**Calculated minimum direct gaps of crystals that contain magnesium**

For 6 crystals that contain magnesium, we calculated the minimum direct gaps with B1WC, using VASP 6.6.1. The results are collected in the table below. Structural relaxation was carried out separately, with r2SCAN, ahead of these calculations. Unlike the calculated values, the mean atomic mass comes from the formula rather than from the calculations.

| crystal | structure | minimum direct gap (eV) | mean atomic mass (u) |
|---|---|---|---|
| MgTe | wurtzite | 3.29 | 75.95 |
| MgTe | R3m | 3.25 | 75.95 |
| BaMg2P2 | I4/mmm | 2.09 | 49.58 |
| BaMg2As2 | I4/mmm | 1.89 | 67.16 |
| MgSb2O6 | P-42_1m | 1.60 | 40.42 |
| BaMg2Sb2 | I4/mmm | 1.41 | 85.89 |

The mean atomic mass and the minimum direct gap do not appear to be related in any systematic way here. Averaged over the 3 crystals that contain barium, the minimum direct gap is 1.80 eV. For the remaining crystals it is 2.71 eV.